Table of maximum atomic spin moments for crystals that contain nickel

For 10 crystals that contain nickel, maximum atomic spin moments were calculated with r2SCAN+rVV10 using the unnamed plane-wave code. The results are given below. The crystal structures were relaxed beforehand with rVV10. The column for mean atomic mass is derived from the composition alone.

```
crystal     structure  max. spin moment of an atom (μB)  mean atomic mass (u)
MnNiBr2Cl2       C2/m                               4.4                  57.4
FeNiH4O4         P2/m                               3.5                  18.3
VNiP2S6            C2                               2.3                  36.4
VNi3Te8          C2/m                               1.9                 104.0
NiCuH4O4          P-1                               1.7                  19.0
NiO         rock salt                               1.7                  37.3
CdNiCl4          C2/m                               1.6                  52.2
NiI2             C2/m                               1.4                 104.2
NiPS3            C2/m                               1.4                  37.2
NiPS4            C2/m                               0.9                  36.3
```

No clear relation between maximum atomic spin moment and mean atomic mass is seen in this table.